## Worked example: the densities of states near the Fermi level of crystals of space group P-6m2

Here we look at 20 crystals of space group P-6m2. Their densities of states near the Fermi level, as listed below, are results of calculations with WC, performed in GPAW 26.7.0. The geometry of each crystal was fixed in advance by a relaxation with PBEsol. Only the mean atomic mass is not a calculated quantity here, as it follows from the formula.

```
crystal,DOS within 0.2 eV of the Fermi level (states/eV per atom),mean atomic mass (u)
V3Mn3Sn2,0.90,69.4
In2Cu3Au,0.21,102.9
Co4SiGe,0.95,56.1
In2Ag3Au,0.23,125.0
TiTaCo6,1.15,72.8
Y2AlP3,0.20,49.6
MgCuSe2,0.46,61.4
Ta2Nb2CrN5,0.30,67.0
Ta3Te2Se,0.80,146.2
Y2InP3,0.21,64.3
HgOs4Pb,1.53,194.8
ZrWC2,0.17,74.8
NbCo6Mo,0.95,67.8
FeCo2,1.64,57.9
MgHgSe2,0.10,95.7
NbCo6W,0.94,78.8
TaNbC2,0.45,74.5
MgSnSe2,0.05,75.2
Co3Ni,0.96,58.9
TaNbCo6,0.91,78.4
```

The mean atomic mass does not follow the density of states near the Fermi level in any clear way here. The 7 crystals that contain cobalt have a mean density of states near the Fermi level of 1.07 states/eV per atom, while the others have a mean of 0.43 states/eV per atom.